For 14 crystals of space group P-3m1, we calculated the net spin moments per atom with r2SCAN, using VASP. The results are given below. The crystal structures had been relaxed with PBEsol before these calculations. No calculation enters the mean atomic mass, which is fixed by the chemical formula.

| crystal | mean atomic mass (u) | net moment per atom (μB) |
|---|---|---|
| YbMn2Sb2 | 105 | 0.0 |
| MnCr2Sb3 | 87 | 1.6 |
| CoRu2 | 87 | 0.6 |
| Gd2SeO2 | 85 | 2.8 |
| MnCo9Pt2 | 81 | 1.8 |
| ScMn2Sb2 | 80 | 0.0 |
| Gd2SO2 | 76 | 2.8 |
| Ce2SO2 | 69 | 0.4 |
| Ba3RuSn2O9 | 60 | 0.1 |
| Ba2TiVS6 | 57 | 0.1 |
| MnZnS2 | 46 | 1.3 |
| MnAlIn2O6 | 41 | 0.4 |
| YScMn2O6 | 34 | 0.8 |
| Na2NiO2 | 27 | 0.3 |

MnCo9Pt2 and ScMn2Sb2 have nearly the same mean atomic mass (81 u and 80 u) but clearly different values of the net spin moment per atom (1.8 μB and 0.0 μB). The mean atomic mass and the net spin moment per atom show no clear relation in this set.